## Calculated values of elastic constant C33 and volume per atom across crystals that contain oxygen

The table lists the elastic constant C33 and volume per atom of 11 crystals that contain oxygen. We calculate all values with SevenNet-l3i5+D3(BJ) in SevenNet 0.13.0.

```
crystal,structure,C33 (GPa),volume per atom (Å³)
Ti2SiGeO8,I-4m2,460.6,10.233
ScTi2TaO8,I-4,254.6,10.315
HfO2,P4_2/nmc,289.2,11.026
Hf2SiGeO8,I-4m2,458.3,11.252
Sr2TiMnO6,P4/mmm,242.1,11.641
YSc2AlO6,R32,180.5,11.940
KNaTa2O6,P4/mmm,439.6,12.674
LaYNb2O8,I-4,174.4,13.371
LaLuO3,P3m1,150.1,14.386
Sr2ScBiO6,P4/mmm,247.8,14.410
ZnSnO2,P4/nmm,48.7,15.007
```

A larger volume per atom mostly goes with a lower elastic constant C33 in this set. One exception is Hf2SiGeO8: its volume per atom is larger than that of ScTi2TaO8 (11.252 Å³ against 10.315 Å³), yet its elastic constant C33 is higher (458.3 GPa against 254.6 GPa). Ti2SiGeO8 and ScTi2TaO8 show that a similar volume per atom (10.233 Å³, 10.315 Å³) does not imply a similar elastic constant C33 (460.6 GPa, 254.6 GPa). The elastic constant C33 ranges from 48.7 GPa for ZnSnO2 to 460.6 GPa for Ti2SiGeO8.